For 10 crystals of the NiAs type, the table gives the lattice parameter c and density as obtained from optB86b-vdW calculations carried out with VASP.

| crystal | c (Å) | density (g/cm³) |
|---|---|---|
| WN | 5.795 | 16.25 |
| AuSn | 5.617 | 11.31 |
| TaSi | 7.998 | 10.91 |
| NiSn | 5.067 | 8.58 |
| SiPb | 7.497 | 7.78 |
| ZrTe | 7.933 | 7.66 |
| PdSi | 5.433 | 7.10 |
| InSn | 6.548 | 6.64 |
| SiSn | 7.040 | 5.39 |
| BeS | 5.256 | 2.76 |

For these crystals, the lattice parameter c and the density appear to be unrelated. Of the crystals listed, WN has the highest density, 16.25 g/cm³, and BeS the lowest, 2.76 g/cm³.